Results for crystals of space group Imm2: volume per atom and density of states near the Fermi level

We calculated the volume per atom and density of states near the Fermi level of 8 crystals of space group Imm2 with r2SCAN+rVV10, using the unnamed code, and collect the results here. Only the mean atomic mass is not a calculated result. It is obtained from the chemical formula.

| crystal | volume per atom (Å³) | mean atomic mass (u) | DOS within 0.2 eV of the Fermi level (states/eV per atom) |
|---|---|---|---|
| In2AuSb3 | 32.5 | 131.98 | 0.4 |
| ScB3N4 | 9.6 | 16.68 | 0.1 |
| ZrNb2CN2 | 11.4 | 52.84 | 0.3 |
| Fe2CoNi | 11.2 | 57.33 | 0.7 |
| Nb2V2CN3 | 9.8 | 42.72 | 0.5 |
| ZrHf2CN2 | 12.0 | 81.37 | 0.3 |
| ZrHfTiN3 | 11.1 | 59.93 | 0.4 |
| ZrV2CN2 | 10.0 | 38.86 | 0.6 |

There is a tendency for the volume per atom and the mean atomic mass to rise together, so a larger volume per atom usually comes with a higher mean atomic mass. The trend does not hold for ZrNb2CN2 and ZrHfTiN3. With 11.4 Å³ against 11.1 Å³, ZrNb2CN2 has the larger volume per atom, and still its mean atomic mass, at 52.84 u, is lower than that of ZrHfTiN3, at 59.93 u. The volume per atom spans from 9.6 Å³ for ScB3N4 to 32.5 Å³ for In2AuSb3.